For 9 crystals of space group P-4m2 that contain tellurium we have calculated the lattice parameter c and mean nearest-neighbour distance with PET-OMAD-S+D3(BJ), using UPET, and the results are collected in the following table.

```
crystal  c (Å)  mean nearest-neighbour distance (Å)
Be2TeS    5.14                                2.195
Zn2TeS    5.65                                2.399
Mg2TeS    5.90                                2.526
Cd2TeS    6.10                                2.586
Hg2TeS    6.13                                2.604
Cd2TeSe   6.21                                2.660
ZnCdTe2   6.25                                2.653
MgCdTe2   6.35                                2.756
CdSnTe2   7.27                                2.861
```

The lattice parameter c spans a range from 5.14 Å for Be2TeS up to 7.27 Å for CdSnTe2. As a broad tendency, the crystals with the larger lattice parameter c are also those with the larger mean nearest-neighbour distance, but the tendency admits exceptions. Compare ZnCdTe2 with Cd2TeSe. The lattice parameter c is 6.25 Å for ZnCdTe2 and 6.21 Å for Cd2TeSe, so that of ZnCdTe2 is larger. Even so, the mean nearest-neighbour distance of ZnCdTe2, 2.653 Å, is smaller than that of Cd2TeSe, 2.660 Å. Consider the series Zn2TeS 5.65 Å, Cd2TeS 6.10 Å, Hg2TeS 6.13 Å. One element is replaced by the next one down its group, and each time the lattice parameter c increases. The 5 crystals that contain sulfur have a mean lattice parameter c of 5.78 Å, the others one of 6.52 Å.